# Gap between filled and empty levels, maximum shift of a host atom and defect formation energy for a set of point defects in crystals that contain tin

For 6 point defects in crystals that contain tin, the table gives the gap between filled and empty levels, maximum shift of a host atom and defect formation energy. The calculations used r2SCAN as implemented in the unnamed plane-wave code.

| crystal | crystal structure | defect | gap between filled and empty levels (eV) | max. shift of a host atom (Å) | defect formation energy (eV) |
|---|---|---|---|---|---|
| ZrPtSn2Se4S4 | – | Sn vacancy, sheet, cell of 35 atoms | 0.731 | 1.1 | 3.624 |
| PdSnS | Pca2_1 | S-on-Pd antisite, cell of 24 atoms | 0.207 | 0.2 | 1.192 |
| Si3Sn | P-4m2 | Sn vacancy, +1.6% biaxial strain in the (001) plane, cell of 31 atoms | 0.000 | 0.5 | 4.135 |
| Si2Ge3Sn | P3m1 | Si-on-Ge antisite (site 4 of 6), cell of 48 atoms | 0.000 | 0.0 | 0.071 |
| Sn3PbSe4 | Pm-3m | Pb-on-Se antisite (next to 6 Sn), cell of 32 atoms | 0.000 | 0.1 | 2.019 |
| ZrPdSn | half-Heusler | Pd interstitial, cell of 25 atoms | 0.038 | 0.1 | 0.247 |

At 4.135 eV, the defect formation energy of the Sn vacancy in Si3Sn is the highest in the set. The defect formation energy of the Si-on-Ge antisite in Si2Ge3Sn is the lowest, at 0.071 eV. Where the defect formation energy is higher, the maximum shift of a host atom is usually larger too. The tendency does not hold for the Sn vacancy in Si3Sn and the Sn vacancy in ZrPtSn2Se4S4. Although the defect formation energy of the Sn vacancy in Si3Sn is higher (4.135 eV against 3.624 eV), its maximum shift of a host atom is smaller (0.5 Å against 1.1 Å). We consider neutral defects only. The energies assume that atoms are exchanged with the pure elements.